### Crystals of space group P6_3/mmc: effective hole mass and formation energy

This table holds calculated effective hole mass and formation energy of 10 crystals of space group P6_3/mmc. Method: PBE, program: VASP 6.6.1.

| crystal | hole mass (mₑ) | formation energy (eV/atom) |
|---|---|---|
| LiBeBi | 0.20 | 0.02 |
| LiBeSb | 0.32 | -0.17 |
| LiBeAs | 0.37 | -0.45 |
| AlN | 0.52 | -1.30 |
| Li3P | 0.65 | -0.72 |
| Sc2Zn2O5 | 0.86 | -2.52 |
| ScBiO3 | 1.59 | -2.30 |
| CsMgCl3 | 2.32 | -2.00 |
| Ba3SrNb2O9 | 2.40 | -2.94 |
| Ba3CaNb2O9 | 2.48 | -2.99 |

Where the formation energy is higher, the effective hole mass is usually smaller. CsMgCl3 does not fit this trend. Its formation energy is higher than that of Sc2Zn2O5 (-2.00 eV/atom against -2.52 eV/atom), yet its effective hole mass is larger (2.32 mₑ against 0.86 mₑ). Of all crystals here, Ba3CaNb2O9 has the largest effective hole mass and LiBeBi the smallest.